Scope: 7 crystals that contain lanthanum. Quantities: Young's modulus, Fermi velocity and elastic constant C11. Method: LDA, run in CP2K.

<table>
<tr><th>crystal</th><th>structure</th><th>Young's modulus (GPa)</th><th>mean Fermi velocity (×10⁵ m/s)</th><th>C11 (GPa)</th></tr>
<tr><td>LaS</td><td>rock salt</td><td>108.3</td><td>8.710</td><td>235.7</td></tr>
<tr><td>LaAlGa</td><td>P-6m2</td><td>133.2</td><td>4.347</td><td>164.7</td></tr>
<tr><td>LaBi</td><td>rock salt</td><td>80.3</td><td>6.367</td><td>146.6</td></tr>
<tr><td>LaTlHg2</td><td>Heusler</td><td>39.3</td><td>6.033</td><td>75.3</td></tr>
<tr><td>La3Sn</td><td>Cu3Au type</td><td>67.4</td><td>3.644</td><td>75.2</td></tr>
<tr><td>La3Al</td><td>Cu3Au type</td><td>57.5</td><td>3.707</td><td>66.0</td></tr>
<tr><td>La3Mg</td><td>Cu3Au type</td><td>49.3</td><td>4.001</td><td>55.1</td></tr>
</table>

LaS has the highest Fermi velocity in the table, 8.710 ×10⁵ m/s, and La3Sn the lowest, 3.644 ×10⁵ m/s. Crystals with a higher Fermi velocity mostly have a higher elastic constant C11 as well. La3Mg departs from the tendency relative to La3Sn: a higher Fermi velocity (4.001 ×10⁵ m/s against 3.644 ×10⁵ m/s) with a lower elastic constant C11 (55.1 GPa against 75.2 GPa).